# Films that contain zinc compared by ionisation energy, electron affinity and band gap

Calculated values of ionisation energy, electron affinity and band gap for 10 films that contain zinc follow. All runs used HSE06 in VASP 6.6.1. All calculations use structures relaxed earlier with PBEsol.

| crystal | crystal structure | film | ionisation energy (eV) | electron affinity (eV) | band gap (eV) |
|---|---|---|---|---|---|
| K2Na3Zn5Sb5(100) | – | 11 Å, K at the surface | 3.1 | 2.5 | 0.55 |
| Zn3W3Se4O8(001) | – | 7 Å, Se at the surface | 5.2 | 4.5 | 0.70 |
| ZnSnAs2(110) | I-42d | 8.3 Å | 5.2 | 4.2 | 1.02 |
| Zn3Hg3Te2Se4(100) | – | 11 Å, Te at the surface | 5.3 | 4.1 | 1.25 |
| ZnHgSe2(10-10) | P6_3mc | 3.6 Å | 5.8 | 4.0 | 1.87 |
| Zn3CdHgS5(11-20) | R3m | 5.9 Å | 6.5 | 3.7 | 2.82 |
| ZnSe(110) | zinc blende | 6.0 Å | 6.3 | 3.4 | 2.90 |
| Mg3ZnO4(010) | C2/m | 6.0 Å | 5.8 | 2.8 | 3.00 |
| Mg5ZnO6(010) | Cmmm | 12.7 Å | 5.5 | 1.6 | 3.95 |
| ZnBe3Se2S2(11-20) | R3m | 3.6 Å | 7.1 | 2.3 | 4.75 |

The ionisation energy ranges from 3.1 eV for K2Na3Zn5Sb5(100) to 7.1 eV for ZnBe3Se2S2(11-20). Band gap and ionisation energy mostly rise together here. One exception: Mg5ZnO6(010) has a larger band gap than Zn3CdHgS5(11-20) (3.95 eV against 2.82 eV), while its ionisation energy is lower (5.5 eV against 6.5 eV).